The volume per atom, elastic constant C12, elastic constant C11 and formation energy of 12 crystals of three elements were calculated with SevenNet-0 in SevenNet and are listed below.

| crystal | volume per atom (Å³) | C12 (GPa) | C11 (GPa) | formation energy (eV/atom) |
|---|---|---|---|---|
| Li7TiO6 (R3) | 9.334 | 58 | 129 | -2.07 |
| Co3NiCu (R3m) | 11.112 | 200 | 346 | 0.05 |
| GaCuF4 (R-3m) | 11.309 | 117 | 89 | -1.84 |
| CoNiCu2 (I-4m2) | 11.385 | 146 | 213 | 0.10 |
| Ga2Ni2N (P4/mmm) | 11.625 | 126 | 284 | 0.05 |
| Y3AlO6 (R3) | 13.057 | 134 | 269 | -3.35 |
| TiTaCo2 (P4/mmm) | 13.650 | 171 | 152 | -0.28 |
| AlCu2Ag (F-43m) | 13.941 | 130 | 109 | -0.06 |
| Ni2IrSi6 (P-3m1) | 14.099 | 160 | 167 | -0.42 |
| CoNi3W8 (Pm-3m) | 15.896 | 206 | 234 | 0.53 |
| LaLuSn6 (P4/mmm) | 26.768 | 57 | 58 | -0.48 |
| EuPbTe2 (R-3m) | 35.658 | 16 | 59 | -1.06 |

- The elastic constant C12 is highest for CoNi3W8 (206 GPa) and lowest for EuPbTe2 (16 GPa).
- In most cases, the crystal with the higher elastic constant C11 also has the higher elastic constant C12.
- This does not hold for Ga2Ni2N and TiTaCo2. The elastic constant C11 of Ga2Ni2N, 284 GPa, exceeds the 152 GPa of TiTaCo2, but the elastic constant C12 of Ga2Ni2N is lower: 126 GPa against 171 GPa.
- The 4 crystals that contain cobalt have a mean elastic constant C12 of 181 GPa, the others one of 100 GPa.